## Calculated Grüneisen parameter and elastic constant C44 of crystals that contain selenium

Below are the Grüneisen parameter and elastic constant C44 of 7 crystals that contain selenium. All values come from calculations with PBEsol in Quantum ESPRESSO 7.5.

\begin{tabular}{lrrr}
\hline
crystal & structure & Grüneisen parameter at 300 K & C44 (GPa) \\
\hline
MgCdSe2 & R3m & 0.466 & 12.9 \\
ZrSe & WC type & 1.499 & 132.8 \\
TiSe & WC type & 1.538 & 135.5 \\
GaCuSe2 & I-42d & 0.897 & 42.1 \\
HfSe & WC type & 1.549 & 139.4 \\
MgZn2Se3 & P3m1 & 0.631 & 17.2 \\
CsAu3Se2 & P-3m1 & 0.939 & 11.7 \\
\hline
\end{tabular}

The highest elastic constant C44 in the table belongs to HfSe (139.4 GPa), the lowest to CsAu3Se2 (11.7 GPa). The Grüneisen parameter and the elastic constant C44 tend to rise together: crystals with a larger Grüneisen parameter mostly show a higher elastic constant C44. The tendency does not hold for CsAu3Se2 and MgZn2Se3. Of the two, CsAu3Se2 has the larger Grüneisen parameter (0.939 against 0.631), while its elastic constant C44 is lower: 11.7 GPa against 17.2 GPa.